Comparing mean nearest-neighbour distance and surface energy across films with (001) faces

The table below lists the mean nearest-neighbour distance and surface energy of 18 films with (001) faces, and every value in it was calculated with PBE in VASP.

```
crystal       crystal structure    film  mean nearest-neighbour distance (Å)  surface energy (J/m²)
NaIn(001)                 Fd-3m   7.4 Å                               3.2255                   0.43
LaTe(001)             rock salt  19.5 Å                               3.1921                   0.36
BaS(001)              rock salt  19.3 Å                               3.1633                   0.31
Hf2Au(001)               I4/mmm   5.9 Å                               2.9261                   2.71
SrIn2Pt(001)               Cmcm  16.0 Å                               2.8873                   0.80
Al(001)                     fcc  16.1 Å                               2.8474                   0.94
NiCu2Sn(001)               Cmcm   8.7 Å                               2.5913                   0.98
WSi2(001)                I4/mmm  15.7 Å                               2.5845                   2.50
SrO(001)              rock salt  13.0 Å                               2.5418                   0.51
PdSi(001)                  Pnma   9.3 Å                               2.4396                   1.51
NiGe(001)                  Pnma  11.7 Å                               2.3639                   1.37
CoNiSi2(001)               P2_1   4.5 Å                               2.2900                   1.30
ScN(001)              rock salt  11.3 Å                               2.2086                   1.18
SrSnO3(001)                Pnma  11.6 Å                               2.1464                   1.08
Y2HfO5(001)                Cmcm  16.3 Å                               2.1056                   1.24
SnO2(001)              I4_1/amd  20.8 Å                               2.0887                   1.39
ScNbO4(001)              I4_1/a   8.0 Å                               1.9136                   0.62
PbCO3(001)                 Pnma  17.1 Å                               1.5534                   0.25
```

The mean nearest-neighbour distance and the surface energy do not seem to follow each other in any clear way for the crystals listed. Looking only at the mean nearest-neighbour distance, we could hardly tell NiCu2Sn(001) (2.5913 Å) from WSi2(001) (2.5845 Å). Their surface energy, on the other hand, is clearly different, with 0.98 J/m² and 2.50 J/m².